# Point defects in crystals that contain niobium, distance to the site's neighbours and change in volume per atom

The table below lists distance to the site's neighbours and change in volume per atom for 13 point defects in crystals that contain niobium, all calculated with PBE in CP2K.

```
crystal	crystal structure	defect	mean distance to neighbours (Å)	change in volume (%)
KNbO3	Amm2	16.7% W, −1% biaxial strain in the (100) plane	1.9378	-0.5
Y2TaNbO8	C2	12.5% N	1.9891	1.2
TaNbO5	Pm	Ti-doped, cell of 28 atoms	2.0033	-0.7
LiNbO2	Cmcm	25% N, −1% biaxial strain in the (11-20) plane	2.0971	2.1
YNbO4	P2_1	Hf-doped, cell of 24 atoms	2.1698	-3.0
Nb2AlC	P6_3/mmc	12.5% B	2.2224	0.5
TaNbN2	Pmm2	12.5% C	2.2266	0.6
NbN	WC type	12.5% C, −0.5% biaxial strain in the (0001) plane	2.2302	-0.2
Ti3NbAl2C2	P3m1	12.5% Ge	2.3574	3.6
LaNbO4	I4_1/a	Y-doped, cell of 24 atoms	2.4207	-3.4
NbC	I4/mmm	6.25% S, +1.6% biaxial strain in the (001) plane	2.4738	1.4
Nb6AsP5	C2	8.33% Ti	2.5471	-0.2
TaNbAl10	P312	2.5% Sn	2.9423	1.4
```

TaNbAl10 with 2.5% Sn comes out with the largest distance to the site's neighbours, 2.9423 Å. The smallest distance to the site's neighbours belongs to KNbO3 with 16.7% W, at 1.9378 Å. Sorting by distance to the site's neighbours leaves the change in volume per atom column without any clear trend. Splitting the table: the 6 crystals that contain oxygen average 2.1030 Å in distance to the site's neighbours, the rest 2.4285 Å.